## Screening of crystals that contain oxygen: volume per atom and band gap

For each of 8 crystals that contain oxygen, the volume per atom and band gap given in the table were obtained from PBEsol calculations carried out with VASP.

```
crystal              volume per atom (Å³)  band gap (eV)
Ti3SnPb2O9 (P4/mmm)                11.999          1.250
Na6SO5 (P3)                        13.934          1.359
CaLa2FeO6 (R-3)                    12.620          0.000
AuAsO2 (R-3m)                      14.171          0.213
Sr2SeSO2 (Cc)                      20.908          1.117
MgHf2CdO6 (Pmn2_1)                 11.687          3.162
Cr3MoO12 (P4mm)                    13.754          0.000
Y2GeO5 (C2/c)                      13.923          4.119
```

Among the crystals in the table, Sr2SeSO2 has the largest volume per atom, at 20.908 Å³, and MgHf2CdO6 has the smallest volume per atom, at 11.687 Å³. No consistent tendency in the volume per atom can be read from the band gap for this set of crystals.